Below are 9 point defects in crystals that contain hafnium with their maximum atomic spin moment and maximum gap near the Fermi level. Each value was computed in the unnamed code at the r2SCAN+D3(BJ)-ATM level. Relaxation of the structures preceded these runs and used r2SCAN.

```
crystal    crystal structure                                             defect  max. spin moment of an atom (μB)  max. gap near the Fermi level (eV)
Zr2HfTiO8              I-42m                          P-doped, cell of 24 atoms                             0.356                               0.997
HfVO4                   P2_1                  Li interstitial, cell of 25 atoms                             1.148                               1.134
ZrHfTi2O8               Cmm2                         Bi-doped, cell of 48 atoms                             0.116                               1.374
ZrHf2TiO8                I-4                       Ti vacancy, cell of 47 atoms                             0.752                               2.198
Mg2HfGeO6                 R3                         Bi-doped, cell of 40 atoms                             0.185                               2.558
Mg4HfTiO8               C2/m  Ti-on-Mg antisite (4-fold site), cell of 28 atoms                             0.586                               3.107
ZrHf3O8                 Pmm2         Hf vacancy (site 1 of 2), cell of 23 atoms                             0.752                               3.238
HfO2                  Pca2_1                       Hf vacancy, cell of 23 atoms                             0.860                               3.579
Sr2HfSnO6               C2/m                       Sr vacancy, cell of 29 atoms                             0.187                               4.846
```

Top of the range in maximum gap near the Fermi level: the Sr vacancy in Sr2HfSnO6, 4.846 eV. Bottom: P-doped Zr2HfTiO8, 0.997 eV. In this set, the maximum atomic spin moment does not follow the maximum gap near the Fermi level. Group 1: the 4 crystals that contain titanium, mean maximum gap near the Fermi level 1.919 eV. Group 2: all others, mean maximum gap near the Fermi level 3.071 eV.